# Minimum optical phonon frequency, density and lattice parameter a of crystals of space group P3m1 that contain selenium from calculation

In what follows, 9 crystals of space group P3m1 that contain selenium are compared by their minimum optical phonon frequency, density and lattice parameter a, all calculated with PBE in the unnamed code.

```
crystal	min. optical phonon at Γ (cm⁻¹)	density (g/cm³)	a (Å)
HgPbTeSe	16	6.5	4.7309
Mg2Hg2TeSe3	19	5.5	4.4297
ZnCd3Te2Se2	24	5.4	4.4469
Ba3SiSe	24	4.3	5.1672
Zn3CdSe4	34	5.2	4.1208
Sr3SiSe	40	3.5	4.9690
CdSnTeSe	42	5.2	4.9587
Ca3SiSe	71	2.6	4.7121
CaTiSeO2	144	4.4	3.6302
```

In general, a higher density goes with a lower minimum optical phonon frequency, though not in every case. One exception is CdSnTeSe: its density is higher than that of Ba3SiSe (5.2 g/cm³ against 4.3 g/cm³), yet its minimum optical phonon frequency, 42 cm⁻¹, is higher than that of Ba3SiSe, 24 cm⁻¹.